Computed ionisation energy, surface energy and electron affinity for films that contain selenium

Using PBE in GPAW, we calculated the ionisation energy, surface energy and electron affinity of 11 films that contain selenium, and the results are collected in the table below.

```
crystal	crystal structure	film	ionisation energy (eV)	surface energy (J/m²)	electron affinity (eV)
Mg2SeS(11-20)	P3m1	10.3 Å	6.2	0.5	3.29
YPbPSe(110)	P4/mmm	11.8 Å	3.4	0.3	3.27
HgSe(110)	zinc blende	20.0 Å	5.3	0.2	5.24
KNaSe(100)	Pnma	8.1 Å	3.5	0.4	1.78
MgZn2SeS2(100)	I-4m2	8.0 Å	6.0	0.4	3.70
Cd5Se2S3(010)	Cm	6.4 Å	5.8	0.3	4.18
Hg2SeS(11-20)	P3m1	4.3 Å	5.6	0.1	4.16
ZnHgSeS(11-20)	P3m1	8.3 Å	5.9	0.2	4.48
AlAgSe2(110)	I-42d	4.3 Å	6.1	0.3	3.55
CaSe(001)	rock salt	14.9 Å	4.8	0.4	2.59
Cd3Te2Se(010)	Imm2	20.6 Å	5.3	0.2	4.46
```

As a loose trend, the electron affinity is smaller in those crystals whose surface energy is higher. The comparison of MgZn2SeS2(100) with YPbPSe(110) goes against the trend. With 0.4 J/m² to 0.3 J/m², MgZn2SeS2(100) has the higher surface energy, but with 3.70 eV to 3.27 eV, its electron affinity is the larger of the two. A further exception comes from Mg2SeS(11-20) and KNaSe(100). The surface energy of Mg2SeS(11-20) is higher, 0.5 J/m² compared with 0.4 J/m², but its electron affinity of 3.29 eV is larger than the 1.78 eV found for KNaSe(100). A mean electron affinity of 4.63 eV for the 3 crystals that contain mercury compares with 3.35 eV for all the others. HgSe(110) has the largest electron affinity in the table, 5.24 eV, and KNaSe(100) the smallest electron affinity, 1.78 eV.